# The band gaps of crystals that contain selenium as calculated

The band gaps shown in the table for 7 crystals that contain selenium are not measured but computed, using PBE+rVV10L+U as implemented in VASP. Before these calculations, the crystal structures had been relaxed with a different method, namely PBEsol. Mean atomic mass is included for comparison, but it comes from the formula and not from the calculations.

| crystal | structure | band gap (eV) | mean atomic mass (u) |
|---|---|---|---|
| Zn2TeSe | P2 | 0.623 | 84 |
| Zn6TeSe3S2 | P2 | 0.626 | 68 |
| Zn6Te2Se3S | P1 | 0.685 | 76 |
| MgZn3Te2Se2 | P3m1 | 0.900 | 79 |
| Zn2SeS | P2 | 1.357 | 60 |
| ZnSe | zinc blende | 1.722 | 72 |
| Zn4SeS3 | P-43m | 2.305 | 55 |

Of all the crystals in the table, Zn4SeS3 has the largest band gap, at 2.305 eV, whereas Zn2TeSe has the smallest band gap, at 0.623 eV. The table suggests that the mean atomic mass runs against the band gap, so that a larger band gap generally goes along with a lower mean atomic mass. Compare MgZn3Te2Se2 with Zn6TeSe3S2: MgZn3Te2Se2 has the larger band gap, 0.900 eV against 0.626 eV, while its mean atomic mass of 79 u is higher than the 68 u of Zn6TeSe3S2. Among the crystals in the table, 4 contain tellurium. Their mean band gap is 0.709 eV, whereas the mean for the others is 1.795 eV.